### A data brief on crystals of space group Fm-3m: lattice parameter a, formation energy and density of states near the Fermi level

For 8 crystals of space group Fm-3m, the lattice parameter a, formation energy and density of states near the Fermi level were calculated with rSCAN, using GPAW 26.7.0, and are listed in the table.

```
crystal,a (Å),formation energy (eV/atom),DOS within 0.2 eV of the Fermi level (states/eV per atom)
Sc6In2O,8.97,-1.0596,1.096
Sc6Ga2O,8.74,-1.0606,1.032
Sc6Al2O,8.83,-0.9966,1.008
TiSnH6,7.45,0.3221,0.784
SrMg3,7.70,-0.0179,0.604
CaMg3,7.47,-0.0549,0.536
LaMg3,7.50,-0.1512,0.457
YMg3,7.31,-0.1020,0.428
```

On the whole, the formation energy and the lattice parameter a move in opposite directions: a higher formation energy mostly goes with a smaller lattice parameter a. For SrMg3 and YMg3, the relation is reversed. The formation energy of SrMg3 is higher (-0.0179 eV/atom against -0.1020 eV/atom), but its lattice parameter a is larger (7.70 Å against 7.31 Å). Along Sc6Al2O -0.9966 eV/atom, Sc6Ga2O -1.0606 eV/atom, Sc6In2O -1.0596 eV/atom, the formation energy follows no single direction as the element moves down its group.